## On the defect formation energy and outward shift of the neighbours of point defects in crystals that contain titanium

For 16 point defects in crystals that contain titanium, the defect formation energy and outward shift of the neighbours were calculated with MACE-MPA-0, using MACE. The results are collected in the following table.

```
crystal     crystal structure                                             defect  defect formation energy (eV)  mean outward shift of neighbours (Å)
BaTiO3                     Pm                       Ti vacancy, cell of 29 atoms                          13.5                                 0.208
Zr2HfTiO8                 I-4          O vacancy (3-fold site), cell of 23 atoms                           5.4                                 0.111
ZrTiO4                 P2_1/m          O vacancy (site 3 of 4), cell of 23 atoms                           5.4                                 0.143
HfTi2CN2                P-3m1                       Ti vacancy, cell of 23 atoms                           4.9                                 0.074
HfTi3O8                  C222          O vacancy (site 2 of 3), cell of 35 atoms                           4.9                                 0.182
TiO2                     Pbcn                       Ti vacancy, cell of 23 atoms                           4.8                                 0.240
TiNbAl2Ru4               R-3m                       Al vacancy, cell of 31 atoms                           4.4                                -0.025
TiCo2Sn               Heusler                Sn-on-Co antisite, cell of 32 atoms                           3.6                                 0.140
Ti4MoN5                  C2/m         Ti vacancy (site 2 of 2), cell of 29 atoms                           3.3                                 0.052
Hf4TiCN4                  R3m          N vacancy (site 1 of 4), cell of 29 atoms                           3.3                                 0.074
Ti2W3CN4                 P3m1   W-on-Ti antisite (site 1 of 2), cell of 40 atoms                           2.3                                 0.005
Ba2TiPbO6                P4mm          O vacancy (6-fold site), cell of 39 atoms                           2.1                                -0.085
Ti3CN2                 P2_1/m                        C vacancy, cell of 23 atoms                           1.3                                 0.090
Ti2Ga2PtRh              P-6m2                Ga-on-Ti antisite, cell of 36 atoms                           1.3                                 0.005
Ti3TaSi4                 Pmmm  Ta-on-Si antisite (site 1 of 2), cell of 32 atoms                           0.7                                -0.001
TiVIn3Cu3                P4mm                        V vacancy, cell of 31 atoms                          -1.0                                -0.116
```

The values of the defect formation energy spanned the range between the V vacancy in TiVIn3Cu3, with -1.0 eV, and the Ti vacancy in BaTiO3, with 13.5 eV. As a tendency, the outward shift of the neighbours increased along with the defect formation energy across the table.

One exception was the Al vacancy in TiNbAl2Ru4: its defect formation energy was higher than that of the C vacancy in Ti3CN2 (4.4 eV against 1.3 eV), yet its outward shift of the neighbours, -0.025 Å, was smaller than the 0.090 Å of the C vacancy in Ti3CN2. The tendency was likewise broken by the O vacancy in Zr2HfTiO8 when set beside the Ti vacancy in TiO2. Its defect formation energy was higher, 5.4 eV as opposed to 4.8 eV for the Ti vacancy in TiO2, while its outward shift of the neighbours was smaller, 0.111 Å as opposed to 0.240 Å. For the 6 crystals that contain oxygen, the mean defect formation energy was 6.0 eV. For the rest of the table it was 2.4 eV.